**Worked example on crystals that contain arsenic: band gaps**

The values in the table were not taken from experiment but calculated with G0W0@PBE in VASP 6.6.1: they gave the band gaps of 11 crystals that contain arsenic. The calculations started from structures that had been relaxed with PBEsol. We obtained the mean atomic mass from the formula of each crystal, not from the calculations. The calculations said nothing about whether every one of these crystals can be synthesised. Some are known only as predictions.

```
crystal,mean atomic mass (u),band gap (eV)
AlTlAsP (P3m1),84,0.6
ZrCoAs (half-Heusler),75,1.4
AlIn3AsP3 (P3m1),67,1.2
Ga4As3P (Pm),67,1.5
TiCdAsP (R3m),67,1.4
Mg2AsI (R3m),63,1.7
Al2In2AsP3 (Fmm2),56,1.8
Al4Ga2As5P (Cm),54,1.8
AlGa5As2P4 (Cm),54,2.0
Al3SbAsP (Cm),51,1.5
B2AsP (P-4m2),32,1.8
```

The largest band gap in the table belonged to AlGa5As2P4, at 2.0 eV, while AlTlAsP had the smallest band gap, at 0.6 eV. When the crystals were compared by band gap and by mean atomic mass, a larger band gap was mostly matched by a lower mean atomic mass. This did not hold for Al2In2AsP3 and Al3SbAsP. Although the band gap was larger for Al2In2AsP3 (1.8 eV) than for Al3SbAsP (1.5 eV), the mean atomic mass of Al2In2AsP3 (56 u) was higher than that of Al3SbAsP (51 u). Taking only the 3 crystals that contain gallium, we obtained a mean band gap of 1.8 eV, compared with 1.4 eV for all others.